### Calculated Poisson's ratio, elastic constant C33, bulk modulus and formation energy of crystals of three elements

The table lists Poisson's ratio, elastic constant C33, bulk modulus and formation energy for 11 crystals of three elements. All values were calculated with MACE-MPA-0 in MACE 0.3.16.

```
crystal,structure,Poisson's ratio,C33 (GPa),bulk modulus (GPa),formation energy (eV/atom)
Hf3Si3N8,R3,0.2944,310,158.0,-1.1829
Nb2BO,R-3m,0.3445,347,236.6,-1.1615
CsCrS2,R-3m,0.2493,93,50.3,-0.8233
Hf3Sn3N8,R-3m,0.2934,274,161.5,-0.7335
Ti7TaC4,R3m,0.3262,271,151.7,-0.6690
Pd6Si2Ge,P-62m,0.3817,168,166.2,-0.6179
Al5As4P,I-4m2,0.3142,114,87.0,-0.5103
Sn5Te4Se,I4/mmm,0.2783,97,38.4,-0.3241
Ni2SiGe,Pmm2,0.3436,385,156.8,-0.2995
AlCoNi,half-Heusler,0.4315,149,127.9,0.0464
LaMg2Mn,P4/mmm,0.2209,48,32.2,0.1428
```

Ni2SiGe has the highest elastic constant C33 in the table, 385 GPa. The lowest elastic constant C33 belongs to LaMg2Mn, with 48 GPa. A higher bulk modulus mostly goes with a higher elastic constant C33. Pd6Si2Ge does not follow this. Its bulk modulus is higher than that of Ni2SiGe, 166.2 GPa against 156.8 GPa. Yet its elastic constant C33 is lower: 168 GPa against 385 GPa. Split the table by whether the crystals contain silicon. The 3 that do have a mean elastic constant C33 of 288 GPa. The others have a mean of 174 GPa.